This table gives mean nearest-neighbour distance, shear modulus and minimum direct gap for 7 crystals that contain oxygen. They were computed in the unnamed code at the PBEsol level.

| crystal | structure | mean nearest-neighbour distance (Å) | shear modulus (GPa) | minimum direct gap (eV) |
|---|---|---|---|---|
| SrZrO2 | R3m | 2.1302 | 34.88 | 0.7 |
| ScVPb2O6 | Amm2 | 1.9492 | 35.69 | 2.2 |
| La2MgHfO6 | R3 | 2.1190 | 58.34 | 4.5 |
| LaTaO4 | P2/c | 2.0021 | 62.73 | 4.2 |
| LuNbO4 | P2/c | 1.9588 | 67.88 | 3.6 |
| Ga4SiSnO10 | Amm2 | 1.8705 | 71.85 | 2.6 |
| W2MoO9 | Cmmm | 1.8982 | 113.83 | 1.0 |

A larger mean nearest-neighbour distance is, as a rule, accompanied by a lower shear modulus. LaTaO4 and ScVPb2O6 go against this tendency. The mean nearest-neighbour distance of LaTaO4 is larger (2.0021 Å against 1.9492 Å), yet its shear modulus is higher: 62.73 GPa against 35.69 GPa. At nearly equal mean nearest-neighbour distance, 1.9492 Å for ScVPb2O6 and 1.9588 Å for LuNbO4, the two crystals differ clearly in shear modulus, with 35.69 GPa and 67.88 GPa. Of all entries, SrZrO2 has the largest mean nearest-neighbour distance (2.1302 Å) and Ga4SiSnO10 the smallest (1.8705 Å).